# Overview of the calculated electron affinity, band gap and ionisation energy of films with (11-20) faces that contain sulfur

The table collects the calculated electron affinity, band gap and ionisation energy of 9 films with (11-20) faces that contain sulfur, obtained with PW91 as implemented in GPAW. The calculations were carried out on structures that had already been relaxed with PBE.

| crystal | crystal structure | film | electron affinity (eV) | band gap (eV) | ionisation energy (eV) |
|---|---|---|---|---|---|
| Ga2S3(11-20) | R-3c | 12.4 Å | 5.3 | 1.214 | 6.547 |
| GaInS3(11-20) | R3c | 6.4 Å | 5.0 | 1.122 | 6.154 |
| MgHgS2(11-20) | R3m | 8.3 Å | 4.5 | 1.722 | 6.179 |
| CdS(11-20) | wurtzite | 10.5 Å | 4.5 | 1.663 | 6.115 |
| ZnCdSeS(11-20) | P3m1 | 8.2 Å | 4.2 | 1.909 | 6.080 |
| SnPbTeS(11-20) | R3m | 6.6 Å | 4.1 | 0.458 | 4.510 |
| MgCdS2(11-20) | P3m1 | 8.2 Å | 4.0 | 2.433 | 6.397 |
| MgZn3Se2S2(11-20) | P3m1 | 10.0 Å | 3.8 | 2.154 | 5.944 |
| Mg2SeS(11-20) | P3m1 | 6.2 Å | 3.2 | 2.954 | 6.136 |

In most cases, the band gap is smaller where the electron affinity is larger. The tendency does not hold for MgHgS2(11-20) and SnPbTeS(11-20). With an electron affinity of 4.5 eV, MgHgS2(11-20) exceeds SnPbTeS(11-20) (4.1 eV), but its band gap, 1.722 eV, is larger than that of SnPbTeS(11-20), 0.458 eV. For the remaining crystals the mean electron affinity is 4.6 eV, whereas for the 3 crystals that contain selenium it is 3.7 eV. The largest electron affinity in the table is found for Ga2S3(11-20) (5.3 eV), and the smallest electron affinity for Mg2SeS(11-20) (3.2 eV).